Calculated maximum gap near the Fermi level and maximum atomic spin moment for aluminium-doped crystals

Calculations with PBE in CP2K 2026.2 provide the maximum gap near the Fermi level and maximum atomic spin moment of the 13 aluminium-doped crystals compiled below. Structural relaxation preceded the calculations and was carried out with PBEsol.

| crystal | crystal structure | defect | max. gap near the Fermi level (eV) | max. spin moment of an atom (μB) |
|---|---|---|---|---|
| ZnN2O6 | Pa-3 | Al-doped, cell of 36 atoms | 3.05 | 0.09 |
| Ge2SiN4 | I-42d | Al-doped, cell of 28 atoms | 2.61 | 0.10 |
| SiGeSnN4 | I2_12_12_1 | Al-doped, cell of 28 atoms | 1.90 | 0.11 |
| Ge2SnN4 | R3m | Al-doped, cell of 28 atoms | 1.49 | 0.11 |
| Ge3N4 | Fd-3m | Al-doped, cell of 28 atoms | 2.12 | 0.12 |
| Si5GeN8 | I-4 | Al-doped, cell of 28 atoms | 3.57 | 0.13 |
| Si2GeN4 | Cc | Al-doped, cell of 28 atoms | 3.11 | 0.14 |
| TiGeO3 | – | Al-doped, sheet, cell of 30 atoms | 1.75 | 0.18 |
| SiGeO4 | C222_1 | Al-doped, cell of 24 atoms | 4.42 | 0.19 |
| TiSnO4 | F-43m | Al-doped, cell of 24 atoms | 3.67 | 0.20 |
| V2Pb3O8 | C2 | Al-doped, cell of 26 atoms | 2.30 | 0.38 |
| Mn3Zn2O8 | P6_3mc | Al-doped, cell of 26 atoms | 0.84 | 2.77 |
| CrGeTe3 | – | Al-doped, sheet, cell of 30 atoms | 0.54 | 3.54 |

Among the entries, the largest maximum atomic spin moment belongs to Al-doped CrGeTe3, at 3.54 μB, and the smallest to Al-doped ZnN2O6, at 0.09 μB. Within the present data, the maximum gap near the Fermi level gives no clear indication of the maximum atomic spin moment. The mean maximum atomic spin moment is 0.11 μB among the 7 crystals that contain nitrogen and 1.21 μB among the remainder.